Calculated volume per atom and formation energy of crystals of two elements

The table lists the volume per atom and formation energy of 8 crystals of two elements, calculated with MACE-MPA-0 in MACE.

```
crystal    structure  volume per atom (Å³)  formation energy (eV/atom)
SiSn7          P-43m                 33.37                       0.065
Ge4Sn            R3m                 25.61                       0.037
PdO2          rutile                 11.36                      -0.429
Si9Pb          I-4m2                 22.17                       0.129
ScAl2    cubic Laves                 18.29                      -0.489
SiGe3           C2/m                 22.47                       0.007
PdS           P4_2/m                 18.00                      -0.358
NiBi2           P31m                 24.82                      -0.025
```

Of all entries, SiSn7 has the largest volume per atom, 33.37 Å³, and PdO2 the smallest, 11.36 Å³. Most crystals with a higher formation energy also show a larger volume per atom, although the pattern is not strict. Si9Pb has a higher formation energy than Ge4Sn (0.129 eV/atom against 0.037 eV/atom), yet its volume per atom is smaller: 22.17 Å³ against 25.61 Å³. The mean volume per atom is 26.00 Å³ among the 3 crystals that contain silicon and 19.62 Å³ among the others.